Crystals of three elements: calculated band gap, mean nearest-neighbour distance and density

Calculated band gap, mean nearest-neighbour distance and density are given below for 6 crystals of three elements. All values were obtained with vdW-DF using SIESTA.

```
crystal  structure  band gap (eV)  mean nearest-neighbour distance (Å)  density (g/cm³)
NbVN2         Pmm2          0.000                                2.164              7.0
NbVN2         Fdd2          0.000                                2.142              7.0
ZrW3C4        R-3m          0.000                                2.226             12.6
ZrTiO4        Cmmm          1.962                                2.023              4.6
ZnWO4         P2/c          2.759                                1.902              7.3
Zr3HfO8      P-4m2          4.019                                2.087              6.7
```

Where the band gap is larger, the mean nearest-neighbour distance is usually smaller, although the relation is not strict. The tendency does not hold for Zr3HfO8 and ZrTiO4. Although Zr3HfO8 has a larger band gap (4.019 eV, against 1.962 eV for ZrTiO4), its mean nearest-neighbour distance of 2.087 Å is larger than the 2.023 Å of ZrTiO4.